The table lists 13 crystals that contain scandium with their formation energy and band gap. We calculate all values with LDA in the unnamed code.

```
crystal     structure  formation energy (eV/atom)  band gap (eV)
Sc3HfIr8          R3m                     -0.7156           0.00
Sc6C5N           C2/m                     -0.5571           0.00
Sc3B5N8          P3m1                     -0.6981           0.00
Sc2CoSn        P4/mmm                     -0.5290           0.00
Sc3AlN4         Pm-3m                     -1.9990           0.21
Sc3InN4          Pmmm                     -1.6785           0.54
Sc3GaInN5         R3m                     -1.3962           1.01
SrSc2TiO6         R32                     -3.4331           2.30
ScVO4          I4_1/a                     -3.2040           2.40
ScAlIn2O6          Cm                     -2.6318           2.52
ScAl3Ga2N6       C2/m                     -1.2440           2.86
La2YScO6           Cm                     -3.7302           3.45
YSc3O6             R3                     -3.8847           4.35
```

The table shows a trend. The formation energy is usually lower in crystals whose band gap is larger. Sc3AlN4 has a band gap of 0.21 eV and a formation energy of -1.9990 eV/atom. ScAl3Ga2N6 has a larger band gap, 2.86 eV. Its formation energy, -1.2440 eV/atom, is nonetheless higher. This pair goes against the trend. The mean band gap is 3.00 eV for the 5 crystals that contain oxygen and 0.58 eV for all others.